Using SIESTA with PBE+D3, we calculated the band gaps of 19 crystals that contain oxygen. The results are tabulated here. Crystal structures were relaxed beforehand with PBEsol. Mean atomic mass is derived from composition, not from the calculations.

```
crystal              band gap (eV)  mean atomic mass (u)
SiGeO4 (C222_1)              4.367                  27.5
BaBrClO6 (Cc)                3.980                  38.7
LaLuO3 (P2_1/m)              3.944                  72.4
Mg3Al2O6 (R3m)               3.633                  20.3
AlGa3O6 (Cm)                 2.645                  33.2
AlGa2InO6 (R3)               2.642                  37.7
MgGa4CdO8 (F-43m)            2.363                  38.8
MgSnO3 (R32)                 2.292                  38.2
SiO2 (fluorite)              2.001                  20.0
NaLaSn2O6 (I-42m)            1.847                  49.5
SiGe2SnO8 (Immm)             1.764                  35.0
ZnSnO3 (R-3)                 1.561                  46.4
MgSiO3 (Cm)                  1.514                  20.1
Mg2ZnCdO4 (P-4m2)            1.469                  36.3
RbLaAu4O8 (I-4)              1.443                  81.4
KSbO3 (Fd-3m)                1.315                  41.8
BeSiCO (I2_12_12_1)          1.303                  16.3
MgZn5O6 (P3m1)               1.246                  37.3
ZnSnO3 (R32)                 1.237                  46.4
```

Band gaps range from 1.237 eV for ZnSnO3 (R32) to 4.367 eV for SiGeO4. We see no systematic dependence of band gap on mean atomic mass here. The mean atomic mass barely separates Mg3Al2O6 (20.3 u) from MgSiO3 (20.1 u), whereas the band gap does (3.633 eV versus 1.514 eV). With PBE+D3, calculated band gaps tend to fall below measured values.